Longitudinal speed of sound, density and elastic constant C11 for crystals with the antifluorite structure

The table below lists 12 crystals with the antifluorite structure with their longitudinal speed of sound, density and elastic constant C11. All values were calculated with SevenNet-0 in SevenNet 0.13.0.

<table>
<tr><th>crystal</th><th>longitudinal speed of sound (km/s)</th><th>density (g/cm³)</th><th>C11 (GPa)</th></tr>
<tr><td>In2Cd</td><td>2.6</td><td>6.7</td><td>43</td></tr>
<tr><td>Mg2Pb</td><td>3.1</td><td>5.1</td><td>47</td></tr>
<tr><td>Mg2Sn</td><td>4.0</td><td>3.5</td><td>53</td></tr>
<tr><td>Ga2Au</td><td>2.8</td><td>9.3</td><td>70</td></tr>
<tr><td>Mg2Ge</td><td>4.9</td><td>3.0</td><td>76</td></tr>
<tr><td>Mg2Si</td><td>6.5</td><td>2.0</td><td>80</td></tr>
<tr><td>Be2Ge</td><td>5.5</td><td>3.7</td><td>108</td></tr>
<tr><td>Cu2Ge</td><td>4.0</td><td>7.3</td><td>108</td></tr>
<tr><td>Al2Cu</td><td>6.0</td><td>4.1</td><td>146</td></tr>
<tr><td>Al2Pt</td><td>4.5</td><td>7.9</td><td>150</td></tr>
<tr><td>Al2Ni</td><td>6.6</td><td>4.2</td><td>189</td></tr>
<tr><td>Co2P</td><td>6.2</td><td>7.1</td><td>281</td></tr>
</table>

If you compare pairs of crystals, the one with the higher longitudinal speed of sound mostly also has the higher elastic constant C11. Compare Mg2Si with Al2Pt: Mg2Si has a higher longitudinal speed of sound (6.5 km/s versus 4.5 km/s), and still its elastic constant C11 of 80 GPa is lower than the 150 GPa of Al2Pt. In the series Mg2Si 80 GPa, Mg2Ge 76 GPa, Mg2Sn 53 GPa, Mg2Pb 47 GPa, only one element changes, moving down a group, and the elastic constant C11 decreases every time. The mean elastic constant C11 is 64 GPa for the 4 crystals that contain magnesium and 137 GPa for all others. Mg2Si and Al2Ni have nearly the same longitudinal speed of sound (6.5 km/s and 6.6 km/s), but their elastic constant C11 differs clearly: 80 GPa against 189 GPa.